# Table of minimum direct gaps for crystals that contain tin

For 9 crystals that contain tin, the table gives the minimum direct gaps calculated with HSE06 in the unnamed plane-wave code. All calculations start from structures relaxed with PBEsol. Mean atomic masses in the table follow from the formulas and are not results of the calculations.

```
crystal,minimum direct gap (eV),mean atomic mass (u)
Si3SnO8 (P3m1),5.1,28
SrAl2SnO6 (I-42m),2.3,36
Si6Ge7Sn (C2),1.5,57
SrTi2SnO6 (Amm2),3.0,40
ZnSnO2 (P3m1),0.9,54
Sn3N4 (P31c),1.6,59
Cu2HgSnSe4 (I-42m),0.3,95
GeSnTe2 (R-3m),0.4,112
MgZnSnO3 (P3m1),2.2,43
```

With 5.1 eV, Si3SnO8 has the largest minimum direct gap listed, while Cu2HgSnSe4 has the smallest at 0.3 eV. The table shows a tendency for a higher mean atomic mass to go along with a smaller minimum direct gap. Against the tendency, Sn3N4 has a higher mean atomic mass than ZnSnO2 (59 u against 54 u) and still a minimum direct gap that is larger, 1.6 eV against 0.9 eV.